Calculated gap between filled and empty levels, distance to the site's neighbours and substitution energy for sodium-doped crystals that contain oxygen

This table gives calculated gap between filled and empty levels, distance to the site's neighbours and substitution energy for 11 sodium-doped crystals that contain oxygen. All values come from PBE calculations that we run in VASP.

```
crystal     crystal structure                      defect  gap between filled and empty levels (eV)  mean distance to neighbours (Å)  substitution energy (eV)
Li3PO4                 Pmn2_1  Na-doped, cell of 32 atoms                                       5.7                            2.256                     0.733
LiNbO3                    R3c  Na-doped, cell of 40 atoms                                       3.5                            2.331                     0.705
Li2TaNbO6                  R3  Na-doped, cell of 40 atoms                                       3.4                            2.338                     0.720
Li16Nb2N8O                R-3  Na-doped, cell of 27 atoms                                       3.3                            2.463                     1.504
Li2HfWO6                   R3  Na-doped, cell of 40 atoms                                       2.9                            2.197                     0.767
K2TaNbO6                Fm-3m  Na-doped, cell of 30 atoms                                       1.8                            2.826                     0.140
LiCuO                  I4/mmm  Na-doped, cell of 36 atoms                                       1.5                            2.282                     1.008
Mg2ZnCdO4              P4/mmm  Na-doped, cell of 32 atoms                                       0.0                            2.383                     2.273
SrTi2PbO6                P4mm  Na-doped, cell of 40 atoms                                       0.0                            2.892                     4.154
Mg2Al3GaO8               C2/m  Na-doped, cell of 28 atoms                                       0.0                            2.180                     4.871
Mg4SiGeO8                Ima2  Na-doped, cell of 28 atoms                                       0.0                            2.222                     4.406
```

As a rule, the table shows a smaller gap between filled and empty levels for crystals whose substitution energy is higher. The trend breaks for Na-doped Li3PO4 and Na-doped K2TaNbO6. Although the substitution energy of Na-doped Li3PO4 is higher (0.733 eV, compared with 0.140 eV for Na-doped K2TaNbO6), the gap between filled and empty levels of Na-doped Li3PO4 is larger (5.7 eV, compared with 1.8 eV). The substitution energy is almost the same for Na-doped Li3PO4 (0.733 eV) and Na-doped Li2TaNbO6 (0.720 eV). Their gaps between filled and empty levels, 5.7 eV and 3.4 eV, are clearly different. Averaged over the 3 crystals that contain magnesium, the substitution energy is 3.850 eV. For the remaining crystals, the mean is 1.216 eV. At 4.871 eV, the substitution energy of Na-doped Mg2Al3GaO8 is the highest substitution energy in the table. The lowest substitution energy belongs to Na-doped K2TaNbO6, with 0.140 eV. These energies describe neutral defects, with atoms exchanged with the pure elements.